Table of minimum direct gaps, crystals that contain calcium

Calculations with r2SCAN in the unnamed code gave the minimum direct gaps shown here. The set covers 6 crystals that contain calcium. Before these calculations, the geometries were relaxed with LDA. The mean atomic mass was not computed in these runs. It is set by the composition.

```
crystal        structure  mean atomic mass (u)  minimum direct gap (eV)
CaCo2O4             Cmcm                  31.7                      0.9
CaZnO2              P3m1                  34.4                      2.2
SrCaZrTiO6           I-4                  36.3                      3.4
SrCaTi4Sn2O12     I4/mmm                  37.4                      1.7
SrCaZr4Sn2O12     I4/mmm                  46.1                      3.8
SrCaHf4Sn2O12     I4/mmm                  63.6                      3.7
```

A larger minimum direct gap usually goes with a higher mean atomic mass in this table. Not all pairs follow the trend. CaZnO2 has a larger minimum direct gap than SrCaTi4Sn2O12 (2.2 eV vs. 1.7 eV). Its mean atomic mass is lower, though: 34.4 u vs. 37.4 u. Only one element is swapped, moving down its group. The minimum direct gap shows no steady trend: SrCaTi4Sn2O12 1.7 eV, SrCaZr4Sn2O12 3.8 eV, SrCaHf4Sn2O12 3.7 eV. The minimum direct gap is largest for SrCaZr4Sn2O12 and smallest for CaCo2O4. The two values are 3.8 eV and 0.9 eV.